# Longitudinal speed of sound and elastic constant C12 across crystals of three elements

This brief covers 10 crystals of three elements. For each, it gives longitudinal speed of sound and elastic constant C12. The values come from LDA calculations run in CP2K 2026.2.

| crystal | structure | longitudinal speed of sound (km/s) | C12 (GPa) |
|---|---|---|---|
| AlBN2 | P3m1 | 11.7 | 154 |
| AlNiCu | P3m1 | 6.0 | 121 |
| GaInN2 | P3m1 | 6.3 | 113 |
| MgSiN2 | P3m1 | 9.5 | 111 |
| Zn4SeS3 | P-43m | 5.3 | 68 |
| Ga4SbAs3 | P-43m | 4.7 | 48 |
| ZnCd2Se3 | P3m1 | 3.9 | 44 |
| AlGa2As3 | P3m1 | 5.2 | 44 |
| Ge2TeS | R-3m | 4.8 | 29 |
| Na3AsS4 | I-43m | 4.1 | 19 |

No crystal here exceeds AlBN2 in elastic constant C12, at 154 GPa. None falls below Na3AsS4, at 19 GPa. Sorting by longitudinal speed of sound roughly sorts by elastic constant C12 too. The crystals with a higher longitudinal speed of sound mostly show a higher elastic constant C12. MgSiN2 goes against this trend. Its longitudinal speed of sound is higher than that of AlNiCu, 9.5 km/s against 6.0 km/s. Yet its elastic constant C12 is lower, 111 GPa against 121 GPa. Mean elastic constant C12: 126 GPa for the 3 crystals that contain nitrogen, 53 GPa for all others.